# Elemental crystals: density and volume per atom

Below, 19 elemental crystals are listed together with their density and volume per atom. All values were obtained from calculations with LDA in VASP.

```
crystal        density (g/cm³)  volume per atom (Å³)
Os (Pm-3n)               22.21                  14.2
Tl (bcc)                 12.41                  27.4
Bi (bcc)                 11.85                  29.3
Pd (I4_1/amd)            11.36                  15.6
Mo (Pm-3m)                9.48                  16.8
Nb (Fddd)                 8.84                  17.5
Nb (fcc)                  8.69                  17.8
In (P6_3/mmc)             7.74                  24.6
As (bcc)                  6.95                  17.9
Ge (I4_1/amd)             6.72                  17.9
V (fcc)                   6.50                  13.0
Y (bcc)                   4.98                  29.6
Si (Pm-3n)                3.27                  14.3
B (Pm-3n)                 3.02                   6.0
Al (Pm-3n)                2.76                  16.2
Ca (Pm-3n)                1.74                  38.4
Mg (Pm-3m)                1.60                  25.2
Be (P4/mmm)               1.44                  10.4
K (hcp)                   1.00                  64.8
```

The volume per atom ranges from 6.0 Å³ for B to 64.8 Å³ for K. In the present data, the volume per atom and the density are not related in any evident way.

Density is obtained by dividing the mean atomic mass by the volume per atom. With the mass in u and the volume in Å³, the quotient is multiplied by 1.6605 to give g/cm³. Although the volume per atom is almost equal for Os (14.2 Å³) and Si (14.3 Å³), the density differs markedly, being 22.21 g/cm³ and 3.27 g/cm³ respectively.